The table below lists the mean nearest-neighbour distance and density of states near the Fermi level of 11 crystals of space group P2/m. All values were calculated with PBEsol in VASP 6.6.1.

<table>
<tr><th>crystal</th><th>mean nearest-neighbour distance (Å)</th><th>DOS within 0.2 eV of the Fermi level (states/eV per atom)</th></tr>
<tr><td>ZrNb3</td><td>2.83</td><td>1.52</td></tr>
<tr><td>Al3Cu2Ru5</td><td>2.54</td><td>1.04</td></tr>
<tr><td>ZnCoPt2O4</td><td>1.92</td><td>0.59</td></tr>
<tr><td>Ni2AuSbO4</td><td>1.96</td><td>0.58</td></tr>
<tr><td>Al5Co</td><td>2.59</td><td>0.38</td></tr>
<tr><td>HfTaNb2N4</td><td>2.19</td><td>0.38</td></tr>
<tr><td>BaCaGa2Bi2</td><td>2.88</td><td>0.36</td></tr>
<tr><td>ZnCu7</td><td>2.52</td><td>0.32</td></tr>
<tr><td>InAu3Sn</td><td>2.77</td><td>0.30</td></tr>
<tr><td>AlSbP2F2</td><td>2.05</td><td>0.27</td></tr>
<tr><td>PtSnTe2S2</td><td>2.53</td><td>0.23</td></tr>
</table>

The two ends of the density of states near the Fermi level column are ZrNb3, whose value of 1.52 states/eV per atom is the highest, and PtSnTe2S2, whose value of 0.23 states/eV per atom is the lowest. Knowing the mean nearest-neighbour distance of a crystal in this set says little about its density of states near the Fermi level.